The following table gives band gap and electron affinity for 14 films with (110) faces. The values were obtained from HSEsol calculations performed with VASP. Prior to these calculations, all structures were relaxed using PBEsol.

| crystal | crystal structure | film | band gap (eV) | electron affinity (eV) |
|---|---|---|---|---|
| Cd2Ge2BiAs3(110) | – | 8 Å, Bi at the surface | 0.8 | 4.0 |
| BaTe(110) | rock salt | 19.7 Å | 1.9 | 2.6 |
| SiS2(110) | I-42d | 9.7 Å | 3.4 | 4.0 |
| AlN(110) | rock salt | 5.7 Å | 1.9 | 3.5 |
| PbS(110) | rock salt | 8.3 Å | 1.9 | 3.2 |
| Li3ICl2(110) | I4/mmm | 13.7 Å | 5.6 | 1.3 |
| InTe(110) | C2/m | 8.3 Å | 0.9 | 4.7 |
| InCuSe2(110) | I-42d | 6.1 Å | 1.4 | 4.4 |
| ScAlN2(110) | P4/mmm | 4.3 Å | 2.1 | 2.1 |
| NaI(110) | rock salt | 9.0 Å | 4.3 | 2.2 |
| CsKSe(110) | half-Heusler | 14.2 Å | 2.4 | 1.5 |
| HgTe(110) | zinc blende | 14.0 Å | 0.8 | 4.5 |
| SiGe(110) | zinc blende | 5.9 Å, H-capped | 2.1 | 3.0 |
| LaTaO4(110) | C2/m | 7.7 Å | 5.7 | 1.6 |

For the 3 crystals that contain tellurium, the band gap averages 1.2 eV. The remaining crystals average 2.9 eV. Crystals with a larger band gap tend to have a smaller electron affinity. The tendency does not hold for SiS2(110) and BaTe(110). Although SiS2(110) has a larger band gap (3.4 eV, against 1.9 eV for BaTe(110)), its electron affinity of 4.0 eV is larger than the 2.6 eV of BaTe(110).